Using PBEsol as implemented in VASP 6.6.1, the mean nearest-neighbour distance, transverse speed of sound and shear modulus were calculated for 11 crystals of two elements. The results are shown below.

| crystal | structure | mean nearest-neighbour distance (Å) | transverse speed of sound (km/s) | shear modulus (GPa) |
|---|---|---|---|---|
| PtRu5 | P-6m2 | 2.615 | 3.5 | 171 |
| FeCo | WC type | 2.386 | 4.0 | 157 |
| BeO | P4_2/mnm | 1.618 | 6.7 | 128 |
| SnC | zinc blende | 2.180 | 3.6 | 88 |
| YPt2 | cubic Laves | 2.838 | 2.5 | 88 |
| Nb2Mo | I4/mmm | 2.757 | 2.6 | 65 |
| LiPd | R-3m | 2.612 | 2.3 | 38 |
| NiN | zinc blende | 1.847 | 2.2 | 30 |
| Ag2O | CdI2 type | 2.294 | 1.8 | 29 |
| MgCl2 | Pnnm | 2.476 | 3.0 | 22 |
| PtBi | CsCl type | 3.003 | 1.2 | 22 |

As a rule, the transverse speed of sound and the shear modulus rise together here, although the rule need not hold for every pair. Not every pair follows this. Although MgCl2 has a higher transverse speed of sound than LiPd (3.0 km/s against 2.3 km/s), its shear modulus is lower (22 GPa against 38 GPa).